Ionisation energy, electron affinity and surface energy of films with (11-20) faces that contain arsenic

Using PBEsol as implemented in SIESTA, we obtain the ionisation energy, electron affinity and surface energy of 7 films with (11-20) faces that contain arsenic, shown in the table.

```
crystal            crystal structure   film  ionisation energy (eV)  electron affinity (eV)  surface energy (J/m²)
Li2AlGa2As(11-20)               P3m1  4.3 Å                     3.4                    3.31                  0.783
GaAlAs2(11-20)                   R3m  8.0 Å                     5.1                    4.10                  0.767
Al2GaSbAs2(11-20)               P3m1  6.2 Å                     5.0                    4.88                  0.724
GaAs(11-20)                 wurtzite  6.0 Å                     5.3                    4.42                  0.665
Ga2SbAs(11-20)                   R3m  6.3 Å                     4.7                    4.67                  0.627
Ga3Sb2As(11-20)                 P3m1  6.3 Å                     4.7                    4.62                  0.607
In3Sb2As(11-20)                 P3m1  4.5 Å                     4.9                    3.55                  0.402
```

We find no clear connection between the electron affinity and the surface energy of these crystals. With 0.783 J/m², Li2AlGa2As(11-20) tops the table in surface energy, and In3Sb2As(11-20) comes last with 0.402 J/m². Separating the 3 crystals that contain aluminium from the rest gives mean values of surface energy of 0.758 J/m² and 0.575 J/m², respectively.